Comparison of effective hole masses across crystals of three elements

For 9 crystals of three elements, the effective hole masses were calculated with PBE+D3 in VASP 6.6.1. The results follow. The structures used here are those obtained by relaxation with PBEsol. Mean atomic masses are taken from the formulas, not from the calculations.

```
crystal   structure  hole mass (mₑ)  mean atomic mass (u)
AlGa5N6        P3m1            0.54                    38
Al3As2P       I-4m2            0.27                    44
Zn2SeS          R3m            0.29                    60
BaCaF4         R-3m            3.53                    42
Al4AsP3        Amm2            0.31                    34
CsPbI3       I4/mcm            0.20                   144
Al4GaAs5        I-4            0.21                    55
Al2PBr       Pmn2_1            1.37                    41
Si3PbC4       P-43m            0.63                    42
```

- The mean atomic mass and the effective hole mass broadly move in opposite directions across the table.
- Compare BaCaF4 and Al4AsP3. The mean atomic mass is higher for BaCaF4 (42 u) than for Al4AsP3 (34 u), while the effective hole mass is larger for BaCaF4 (3.53 mₑ) than for Al4AsP3 (0.31 mₑ).
- At the two ends of the range in effective hole mass stand BaCaF4, with 3.53 mₑ, and CsPbI3, with 0.20 mₑ.